# Calculated band gaps of crystals that contain silicon

The table lists the band gaps of 9 crystals that contain silicon, calculated with PW91 in ABINIT. Structures had been relaxed with PBE before these calculations. The formula alone determines the mean atomic mass given in the table. Measured band gaps are usually larger than those calculated with PW91.

```
crystal	structure	mean atomic mass (u)	band gap (eV)
SiO2	P3_221	20.03	5.684
TiSi2	Fddd	34.68	0.000
Pt2Si3	P-3m1	94.88	0.000
Si7PbC8	P3m1	31.24	0.166
SiCO4	C2	17.35	4.684
SiC	wurtzite	20.05	2.346
Nb5Si3	P6_3/mcm	68.60	0.000
Hf3Si3N8	R3	52.27	2.785
CaSi	Cmcm	34.08	0.000
```

Where the mean atomic mass is higher, the band gap is mostly smaller. Hf3Si3N8 and Si7PbC8 do not fit. The mean atomic mass is higher for Hf3Si3N8 (52.27 u against 31.24 u), while the band gap of Hf3Si3N8 is larger (2.785 eV against 0.166 eV). Compare SiO2 and SiC: mean atomic mass 20.03 u and 20.05 u, band gap 5.684 eV and 2.346 eV. Similar in one, clearly apart in the other.